Maximum zone-centre phonon frequency without LO shift and elastic constant C11 for a set of crystals that contain hafnium

The table below lists the maximum zone-centre phonon frequency without LO shift and elastic constant C11 of 11 crystals that contain hafnium, calculated with MACE-MPA-0 in MACE.

\begin{tabular}{lrr}
\hline
crystal & max. phonon at Γ, no LO shift (cm⁻¹) & C11 (GPa) \\
\hline
HfIrAs (half-Heusler) & 165.4 & 256.1 \\
Hf3Bi2S3 (P-62m) & 276.9 & 133.6 \\
Zr2HfS6 (I4/mmm) & 280.5 & 119.6 \\
BaHfAl4 (F-43m) & 324.5 & 122.8 \\
Zr3HfS8 (R-3m) & 327.5 & 270.7 \\
MgHfSi (P6\_3/mmc) & 401.0 & 172.4 \\
ZrHfRuN3 (P-3m1) & 440.0 & 368.8 \\
ZrHfWN3 (P3m1) & 476.6 & 410.6 \\
Hf5NbC3N3 (P3m1) & 523.9 & 496.2 \\
Zr2Hf2N3 (R3m) & 532.1 & 378.0 \\
HfTi4Cr2N7 (R3m) & 540.7 & 398.1 \\
\hline
\end{tabular}

Of all the crystals here, HfTi4Cr2N7 has the highest maximum zone-centre phonon frequency without LO shift (540.7 cm⁻¹), while HfIrAs has the lowest (165.4 cm⁻¹). On the whole, the elastic constant C11 tends to be higher where the maximum zone-centre phonon frequency without LO shift is higher.

This does not hold for BaHfAl4 and HfIrAs. Although BaHfAl4 has a higher maximum zone-centre phonon frequency without LO shift, 324.5 cm⁻¹ against 165.4 cm⁻¹, its elastic constant C11 of 122.8 GPa is lower than the 256.1 GPa of HfIrAs. Taking the 5 crystals that contain nitrogen on their own, their maximum zone-centre phonon frequency without LO shift averages 502.7 cm⁻¹, against 296.0 cm⁻¹ for the rest.